Mean nearest-neighbour distance and Young's modulus of crystals of space group Pm-3m that contain fluorine

This section reports calculated values of the mean nearest-neighbour distance and Young's modulus for 9 crystals of space group Pm-3m that contain fluorine. All calculations were carried out in VASP at the PBEsol level.

| crystal | mean nearest-neighbour distance (Å) | Young's modulus (GPa) |
|---|---|---|
| Rb4I3F | 3.546 | 15.37 |
| K4I3F | 3.401 | 17.75 |
| Na4I3F | 3.091 | 25.63 |
| K4Cl3F | 3.047 | 27.86 |
| Cs3RbF4 | 2.943 | 30.29 |
| K4ClF3 | 2.826 | 36.45 |
| Sn3PbF8 | 2.515 | 62.23 |
| Li4Cl3F | 2.441 | 64.25 |
| Ca3AsF3 | 2.662 | 79.46 |

The crystals Rb4I3F and Li4Cl3F mark the two ends of the range in mean nearest-neighbour distance, with 3.546 Å and 2.441 Å, respectively. In general, the Young's modulus is lower where the mean nearest-neighbour distance is larger. The trend does not hold for all pairs. The mean nearest-neighbour distance of Ca3AsF3 is larger than that of Sn3PbF8 (2.662 Å against 2.515 Å), but its Young's modulus is higher (79.46 GPa against 62.23 GPa). The sequence Na4I3F 3.091 Å, K4I3F 3.401 Å, Rb4I3F 3.546 Å follows one element down its group while the other elements stay the same. Over this sequence the mean nearest-neighbour distance goes up at each step.